The table below lists net spin moment per atom and density of states near the Fermi level for 14 crystals of space group P-6m2 that contain nitrogen. These are calculated values, obtained with PBE using VASP 6.6.1.

```
crystal      net moment per atom (μB)  DOS within 0.2 eV of the Fermi level (states/eV per atom)
La2Mn2N3Cl3                      0.74                                                       0.20
Y2Mn2N3Cl3                       0.72                                                       0.19
TaCoN2                           0.63                                                       0.96
TaMnN2                           0.57                                                       0.54
Sc2CrSiN4                        0.40                                                       0.36
CrW2N3                           0.33                                                       0.75
Nb3CrC2N2                        0.25                                                       0.53
Sc2Ni2Br3N3                      0.23                                                       0.36
TiV2CN2                          0.22                                                       0.62
Ti2TaN3                          0.20                                                       0.58
TaCrN2                           0.20                                                       0.62
NbCrN2                           0.18                                                       0.63
Sc2Ni2I3N3                       0.13                                                       0.31
Nb4CrN5                          0.06                                                       0.30
```

In this table there is no clear relation between the density of states near the Fermi level and the net spin moment per atom. With densities of states near the Fermi level of 0.54 states/eV per atom and 0.53 states/eV per atom, TaMnN2 and Nb3CrC2N2 are very close in density of states near the Fermi level. Their net spin moments per atom, 0.57 μB and 0.25 μB, are not. Among the crystals, 4 contain tantalum. Their average density of states near the Fermi level is 0.68 states/eV per atom, against 0.42 states/eV per atom for the rest of the table. Of all the entries, TaCoN2 comes out with the highest density of states near the Fermi level (0.96 states/eV per atom) and Y2Mn2N3Cl3 with the lowest (0.19 states/eV per atom).